Listed here are 6 films that contain silicon together with their work function, surface energy and mean nearest-neighbour distance, each obtained from an optB88-vdW calculation in CP2K.

```
crystal        crystal structure    film  work function (eV)  surface energy (J/m²)  mean nearest-neighbour distance (Å)
LiYSi(10-10)               P-62m  12.0 Å                 3.1                  1.460                               2.7584
SrSi2(100)              I4_1/amd   6.6 Å                 3.7                  0.945                               2.6082
HfSi(100)                   Pnma   3.5 Å                 3.4                  2.523                               2.5530
Si2GeC(11-20)             P6_3mc   5.1 Å                 4.8                  0.786                               1.9997
PdSi(001)                   Pnma   9.1 Å                 4.7                  1.656                               2.4447
ZrSi(100)                   Pnma   6.9 Å                 3.1                  2.436                               2.5793
```

As a rule, though with exceptions, a crystal whose work function is larger has a smaller mean nearest-neighbour distance. Among the crystals that break the pattern are SrSi2(100) and HfSi(100), where a larger work function for SrSi2(100) (3.7 eV against 3.4 eV) goes with a larger mean nearest-neighbour distance (2.6082 Å against 2.5530 Å).